### Effective electron mass and volume per atom for a set of crystals of space group Amm2

The following table collects calculated values of the effective electron mass and volume per atom for 10 crystals of space group Amm2. Each value was obtained with PBE, as implemented in VASP 6.6.1.

| crystal | electron mass (mₑ) | volume per atom (Å³) |
|---|---|---|
| Zr3HfO8 | 0.861 | 11.47 |
| Ba2SrTi3O9 | 0.789 | 13.01 |
| Sr2ZrTiO6 | 0.689 | 13.42 |
| Ba3ZrTi2O9 | 0.835 | 13.99 |
| SrZrO3 | 0.689 | 14.62 |
| Zr3HfS8 | 0.196 | 20.72 |
| Zr3HfSe8 | 0.574 | 24.18 |
| CaZn3Te4 | 0.116 | 34.79 |
| Rb2PdBiAs | 0.200 | 35.93 |
| Cs4LiAgBi2 | 0.168 | 46.37 |

The effective electron mass ranges from 0.116 mₑ for CaZn3Te4 to 0.861 mₑ for Zr3HfO8. The table shows a tendency for the volume per atom to decrease as the effective electron mass increases.

The tendency does not hold for Ba3ZrTi2O9 and Ba2SrTi3O9. Of the two, Ba3ZrTi2O9 has the larger effective electron mass, at 0.835 mₑ compared with 0.789 mₑ. Its volume per atom, however, is larger: 13.99 Å³ compared with 13.01 Å³. Among the 5 entries that contain oxygen, the mean effective electron mass is 0.773 mₑ. Among the other entries, it is 0.251 mₑ.

Such calculations do not establish that the crystals can be made. Some of them have been described only on paper.